**Maximum gap near the Fermi level and maximum atomic spin moment computed for point defects in crystals that contain oxygen**

The table lists the maximum gap near the Fermi level and maximum atomic spin moment of 7 point defects in crystals that contain oxygen, as calculated with HSE06@PBE in GPAW 26.7.0. Prior to these calculations, the structures had been relaxed with PBEsol.

```
crystal  crystal structure                                      defect  max. gap near the Fermi level (eV)  max. spin moment of an atom (μB)
ZrHf3O8              P-42m  Hf vacancy (site 2 of 2), cell of 23 atoms                                 3.3                              0.41
LaNbO4                C2/c           Nb interstitial, cell of 25 atoms                                 3.4                              0.34
HfO2                Pca2_1                                     6.25% N                                 2.9                              0.26
ZrHfO4                P2_1                                     12.5% N                                 2.2                              0.26
SnSiO4             P-42_1m                                     6.25% N                                 1.8                              0.26
CdSeO3                Pnma                                      25% Sb                                 2.4                              0.21
LiAlO2            P4_12_12           Al interstitial, cell of 33 atoms                                 2.0                              0.05
```

Crystals with a larger maximum atomic spin moment tend to have a larger maximum gap near the Fermi level as well. An exception is SnSiO4 with 6.25% N: its maximum atomic spin moment is larger than that of CdSeO3 with 25% Sb (0.26 μB against 0.21 μB), yet its maximum gap near the Fermi level is smaller (1.8 eV against 2.4 eV).